**Calculated maximum atomic spin moment and mean nearest-neighbour distance of films with (111) faces**

Listed here are 7 films with (111) faces together with their maximum atomic spin moment and mean nearest-neighbour distance, as calculated in Quantum ESPRESSO 7.5 at the PBE level.

| crystal | crystal structure | film | max. spin moment of an atom (μB) | mean nearest-neighbour distance (Å) |
|---|---|---|---|---|
| MnZn3(111) | Cu3Au type | 4.4 Å | 3.40 | 2.598 |
| Fe3Pd(111) | Cu3Au type | 6.5 Å | 2.96 | 2.595 |
| GaFe3(111) | Cu3Au type | 4.2 Å | 2.58 | 2.457 |
| CoRh(111) | – | 9 Å, Co at the surface | 2.11 | 2.536 |
| Co(111) | fcc | 14.2 Å | 1.84 | 2.460 |
| Nb2Co3Ir3(111) | – | 9 Å, Co at the surface | 1.45 | 2.563 |
| FeSi2(111) | fluorite | 12.4 Å | 0.00 | 2.298 |

The largest mean nearest-neighbour distance here belongs to MnZn3(111) (2.598 Å), and the smallest to FeSi2(111) (2.298 Å). As a rule, though not always, a larger maximum atomic spin moment comes with a larger mean nearest-neighbour distance. Compare GaFe3(111) and Nb2Co3Ir3(111): the maximum atomic spin moment is larger for GaFe3(111) (2.58 μB as opposed to 1.45 μB), yet the mean nearest-neighbour distance of GaFe3(111) is smaller, at 2.457 Å against 2.563 Å.